Calculated density and volume per atom for 7 crystals of three elements are tabulated here. Method: HISS, program: unnamed code.

```
crystal   structure  density (g/cm³)  volume per atom (Å³)
Nb5C2N3       P-6m2             8.14                 10.82
Cu3Au2Sn         C2            12.55                 15.51
CaCuP      P6_3/mmc             4.03                 18.50
GaCuSe2       I-42d             5.54                 21.82
BaMgGa3       I-4m2             5.21                 23.62
MgGeBi2       I-42d             6.34                 33.73
BaCaPb4        Pnma             8.21                 33.90
```

- In this set, the density does not follow the volume per atom in any clear way.
- Density in g/cm³ equals mean atomic mass in u over volume per atom in Å³, times 1.6605.
- The volume per atom is largest for BaCaPb4 and smallest for Nb5C2N3, at 33.90 Å³ and 10.82 Å³.